### Crystals that contain chlorine, calculated density, volume per atom and formation energy

The table lists density, volume per atom and formation energy for 18 crystals that contain chlorine, calculated with r2SCAN+D3(BJ)-ATM in the unnamed code.

| crystal | density (g/cm³) | volume per atom (Å³) | formation energy (eV/atom) |
|---|---|---|---|
| H5C9SClO (P-1) | 1.729 | 11.108 | -0.1656 |
| ZnH10C10N2Cl4 (P2_1/c) | 1.827 | 12.299 | -0.3569 |
| HC4NCl (P-1) | 1.843 | 12.676 | 0.0642 |
| K2BrClO6 (R3m) | 2.962 | 16.232 | -0.7922 |
| C5Cl4 (P2_1/c) | 2.040 | 18.256 | -0.0855 |
| CdBiClO2 (P2_1/m) | 6.909 | 18.692 | -1.4162 |
| CuAsCl4 (C2/m) | 3.378 | 22.959 | -0.6413 |
| Ti3Br2Cl4F6 (C2/m) | 2.655 | 23.312 | -2.6619 |
| SbI3ClF7 (P1) | 3.819 | 24.310 | -1.6272 |
| NbCl4 (C2/m) | 3.140 | 24.827 | -1.5960 |
| CuSbCl4 (C2/m) | 3.644 | 24.840 | -0.7835 |
| CuBiCl4 (C2/m) | 4.493 | 25.522 | -0.9055 |
| NbCl5 (Cmcm) | 2.886 | 25.910 | -1.0801 |
| NbCl5 (I4/m) | 2.823 | 26.481 | -1.4539 |
| Nb2Br7Cl (Cm) | 4.487 | 28.888 | -1.3106 |
| NbCl5 (P2_1/c) | 2.529 | 29.560 | -1.5062 |
| Cs4GeSnCl12 (R-3m) | 3.488 | 30.370 | -1.7921 |
| Cs4GeSnICl11 (Cm) | 3.594 | 31.828 | -1.7365 |

Volume per atom ranges from 11.108 Å³ for H5C9SClO to 31.828 Å³ for Cs4GeSnICl11. By and large, the crystals with the larger volume per atom are those with the lower formation energy. Against this tendency, the volume per atom of Nb2Br7Cl exceeds that of Ti3Br2Cl4F6 (28.888 Å³ against 23.312 Å³), while its formation energy is higher: -1.3106 eV/atom against -2.6619 eV/atom. The volume per atom of CuAsCl4 (22.959 Å³) is close to that of Ti3Br2Cl4F6 (23.312 Å³). Their formation energies, -0.6413 eV/atom and -2.6619 eV/atom, are not.